### Data set: shear modulus, bulk modulus and maximum zone-centre phonon frequency without LO shift of crystals of space group Imm2

Included here are 7 crystals of space group Imm2, each with its shear modulus, bulk modulus and maximum zone-centre phonon frequency without LO shift. The calculations were carried out in MACE 0.3.16 at the MACE-MPA-0 level.

```
crystal      shear modulus (GPa)  bulk modulus (GPa)  max. phonon at Γ, no LO shift (cm⁻¹)
Hf2Nb3C2N3                  78.1               290.2                                566.67
GeSnPb4C4                   13.3                72.4                                427.95
Mg2CdSe2S                   16.5                47.5                                314.36
AlGaTlP3                    32.9                80.4                                395.86
Mg2Zn2CdTe5                 14.8                38.6                                261.15
Hf2Ti3C2N3                 179.4               274.5                                614.54
Ta4Al7Co                    60.5               157.9                                342.96
```

Sorting the table by bulk modulus shows that the shear modulus is mostly higher where the bulk modulus is higher, though not in every case. One counter-example is Hf2Nb3C2N3, whose bulk modulus of 290.2 GPa is higher than the 274.5 GPa of Hf2Ti3C2N3. Even so, its shear modulus is lower, at 78.1 GPa compared with 179.4 GPa. The values of shear modulus span from 13.3 GPa (GeSnPb4C4) up to 179.4 GPa (Hf2Ti3C2N3).